Computed maximum atomic spin moments of crystals of four elements

The following table summarizes calculated maximum atomic spin moments for 9 crystals of four elements. The calculations employed BLYP as implemented in VASP. The crystal structures were relaxed beforehand with PBEsol. Values of the mean atomic mass follow from the formula of each crystal and are not calculation results.

| crystal | structure | max. spin moment of an atom (μB) | mean atomic mass (u) |
|---|---|---|---|
| CaFeSO | P6_3mc | 3.273 | 36.00 |
| KYCrO3 | Imm2 | 2.751 | 38.00 |
| Sr2VGeO6 | P-3m1 | 0.924 | 39.48 |
| Sr2ZrRuO6 | I4/m | 1.398 | 46.35 |
| RhWMo2O8 | Cmm2 | 0.723 | 50.55 |
| Sr2CdFeO4 | I4/mmm | 2.563 | 50.94 |
| HfTiCrN3 | Imm2 | 2.142 | 53.40 |
| MnFeCoNi5 | Pmm2 | 3.101 | 57.90 |
| MnFeNi5Pd | Pmm2 | 3.349 | 63.83 |

A comparison of the maximum atomic spin moment with the mean atomic mass yields no discernible pattern across this set.